# Point defects in crystals that contain iron: defect formation energy and maximum atomic spin moment

Here we look at 11 point defects in crystals that contain iron. Their defect formation energy and maximum atomic spin moment were calculated with PBEsol, using VASP 6.6.1, and are given in the table.

| crystal | crystal structure | defect | defect formation energy (eV) | max. spin moment of an atom (μB) |
|---|---|---|---|---|
| TaFeSb | half-Heusler | Fe-on-Sb antisite, cell of 24 atoms | 3.4 | 2.573 |
| FePd | R-3m | Fe-on-Pd antisite, cell of 32 atoms | 0.3 | 2.864 |
| Fe7Ru | Im-3m | Ru vacancy, cell of 31 atoms | 1.9 | 2.462 |
| FeNi4Pd2Pt | Pmm2 | Ni vacancy (site 4 of 4), −0.5% biaxial strain in the (010) plane, cell of 31 atoms | 1.6 | 2.979 |
| Fe12PdPt3 | I4/mmm | Fe vacancy (next to 8 Fe and 4 Pt), cell of 31 atoms | 1.6 | 2.718 |
| Fe2Ni | Immm | N interstitial, cell of 28 atoms | -0.4 | 2.543 |
| Fe2CoNi4Pd | Pmmm | Ni-on-Fe antisite, cell of 32 atoms | 0.4 | 2.838 |
| Li2FeCl4 | Cmmm | Li vacancy, cell of 27 atoms | 2.3 | 3.604 |
| Zr3Fe4Sb2 | P-62m | Zr-on-Fe antisite (9-fold site), cell of 27 atoms | 1.9 | 0.773 |
| Fe3Ge | Cu3Au type | N interstitial, cell of 33 atoms | -0.3 | 2.146 |
| GaFe6Bi | P-6m2 | Fe vacancy (site 2 of 2), cell of 23 atoms | 0.6 | 2.393 |

We looked for a link between the maximum atomic spin moment and the defect formation energy, but in this table there is no clear one. The Fe-on-Sb antisite in TaFeSb (2.573 μB) and the N interstitial in Fe2Ni (2.543 μB) hardly differ in maximum atomic spin moment. Their defect formation energies, however, are 3.4 eV and -0.4 eV.